Computed minimum direct gap and surface energy relative to the bulk and H2 of films with (11-20) faces

We calculated the minimum direct gap and surface energy relative to the bulk and H2 of 15 films with (11-20) faces with PBE, using GPAW, and the results are collected in the table.

| crystal | crystal structure | film | minimum direct gap (eV) | surface energy against bulk and H2 (J/m²) |
|---|---|---|---|---|
| SiC(11-20) | wurtzite | 6.2 Å, H-capped | 3.42 | −0.04 |
| Si3Sn(11-20) | P3m1 | 8.1 Å, H-capped | 1.88 | 0.10 |
| Si5Sn(11-20) | P3m1 | 4.0 Å, H-capped | 2.06 | 0.11 |
| SiSn(11-20) | P3m1 | 6.4 Å, H-capped | 1.35 | 0.12 |
| SiGeSn2(11-20) | P3m1 | 8.6 Å, H-capped | 0.91 | 0.13 |
| Si3Ge2Sn(11-20) | P3m1 | 8.1 Å, H-capped | 1.17 | 0.14 |
| Si5Ge(11-20) | P3m1 | 3.9 Å, H-capped | 2.13 | 0.15 |
| Si2GeSn(11-20) | P3m1 | 6.2 Å, H-capped | 2.30 | 0.20 |
| Si3GeSn2(11-20) | P3m1 | 4.2 Å, H-capped | 2.00 | 0.22 |
| Si2Ge3Sn(11-20) | P3m1 | 6.1 Å, H-capped | 1.48 | 0.22 |
| SiGe(11-20) | P-3m1 | 5.9 Å, H-capped | 2.21 | 0.22 |
| SiGe3(11-20) | P3m1 | 4.0 Å, H-capped | 2.95 | 0.27 |
| SiGe3Sn2(11-20) | P3m1 | 4.2 Å, H-capped | 1.93 | 0.29 |
| SiGe5(11-20) | P3m1 | 8.1 Å, H-capped | 1.26 | 0.30 |
| Ge3Sn(11-20) | R3m | 4.2 Å, H-capped | 1.87 | 0.34 |

In this set, the surface energy relative to the bulk and H2 does not follow the minimum direct gap in any recognisable way. The mean surface energy relative to the bulk and H2 is 0.23 J/m² for the 11 crystals that contain germanium and 0.07 J/m² for all the others.

With minimum direct gaps of 1.88 eV and 1.87 eV, Si3Sn(11-20) and Ge3Sn(11-20) are nearly level, whereas their surface energies relative to the bulk and H2 of 0.10 J/m² and 0.34 J/m² are not. No crystal in the table exceeds Ge3Sn(11-20) in surface energy relative to the bulk and H2, which reaches 0.34 J/m² there, and none falls below SiC(11-20), at −0.04 J/m².